## Fermi velocity and density of states near the Fermi level for a set of crystals of two elements

Below are the Fermi velocity and density of states near the Fermi level of 21 crystals of two elements. They come from r2SCAN calculations in GPAW. Before these calculations, all structures had been relaxed with PBEsol. Unlike the other columns, the mean atomic mass needs no calculation. The formula gives it.

| crystal | structure | mean Fermi velocity (×10⁵ m/s) | mean atomic mass (u) | DOS within 0.2 eV of the Fermi level (states/eV per atom) |
|---|---|---|---|---|
| CoO | rock salt | 1.0 | 37 | 1.689 |
| CoSi2 | fluorite | 8.0 | 38 | 0.319 |
| AlGa | R-3m | 14.9 | 48 | 0.373 |
| YSi2 | P6/mmm | 7.0 | 48 | 0.586 |
| NbAl | P-3m1 | 4.2 | 60 | 0.647 |
| MoP | I4_1md | 4.3 | 63 | 0.554 |
| MnAs | NiAs type | 4.6 | 65 | 0.468 |
| Al3W | I4/mmm | 4.3 | 66 | 0.596 |
| SiSb | WC type | 13.6 | 75 | 0.478 |
| CaCd | CsCl type | 8.0 | 76 | 0.578 |
| TiCd | P4/nmm | 3.8 | 80 | 0.541 |
| NiMo2 | P-3m1 | 3.8 | 84 | 1.060 |
| NbMo2 | I4/mmm | 7.9 | 95 | 0.463 |
| ZrAg | P4/nmm | 5.0 | 100 | 0.526 |
| Ni2Pt | I4/mmm | 3.4 | 104 | 1.173 |
| WP | zinc blende | 3.6 | 107 | 1.303 |
| CaTl | CsCl type | 10.1 | 122 | 0.442 |
| Ta2Si | CdI2 type | 5.0 | 130 | 0.358 |
| HfSn | CsCl type | 3.7 | 149 | 1.176 |
| FePt3 | Cu3Au type | 4.4 | 160 | 0.698 |
| LaTl | CsCl type | 3.1 | 172 | 0.750 |

In most cases, a higher density of states near the Fermi level goes with a lower Fermi velocity. An exception is SiSb. Its density of states near the Fermi level of 0.478 states/eV per atom is higher than the 0.358 states/eV per atom of Ta2Si. Its Fermi velocity of 13.6 ×10⁵ m/s is higher than the 5.0 ×10⁵ m/s of Ta2Si. For the 4 crystals that contain silicon, the Fermi velocity averages 8.4 ×10⁵ m/s. The remaining crystals average 5.3 ×10⁵ m/s. AlGa has the highest Fermi velocity, 14.9 ×10⁵ m/s. CoO has the lowest Fermi velocity, 1.0 ×10⁵ m/s.